## Table of density of states at the Fermi level, volume per atom and density for crystals of three elements

Below are 10 crystals of three elements with their density of states at the Fermi level, volume per atom and density. All values are calculated, with LDA in the unnamed plane-wave code.

| crystal | DOS at the Fermi level (states/eV per atom) | volume per atom (Å³) | density (g/cm³) |
|---|---|---|---|
| MoSiGe (I4mm) | 0.1 | 13.792 | 7.9 |
| LiAuSb (half-Heusler) | 0.4 | 20.472 | 8.8 |
| LiAuSb (P4/nmm) | 0.5 | 21.036 | 8.6 |
| AuPdSb (P4/nmm) | 0.5 | 20.018 | 11.8 |
| Fe7CuC2 (P4/mmm) | 0.5 | 9.940 | 8.0 |
| MnAuSb (P4/nmm) | 0.6 | 19.302 | 10.7 |
| CoSb6Se2 (P-62m) | 0.7 | 23.068 | 7.6 |
| NiIrSi (half-Heusler) | 0.7 | 13.495 | 11.4 |
| CoSb6S2 (P-62m) | 0.7 | 21.925 | 7.2 |
| Ta2SeS3 (P3m1) | 0.8 | 18.490 | 8.0 |

In this table the highest density of states at the Fermi level belongs to Ta2SeS3, with 0.8 states/eV per atom, and the lowest density of states at the Fermi level to MoSiGe, with 0.1 states/eV per atom. In these data the density shows no clear dependence on the density of states at the Fermi level.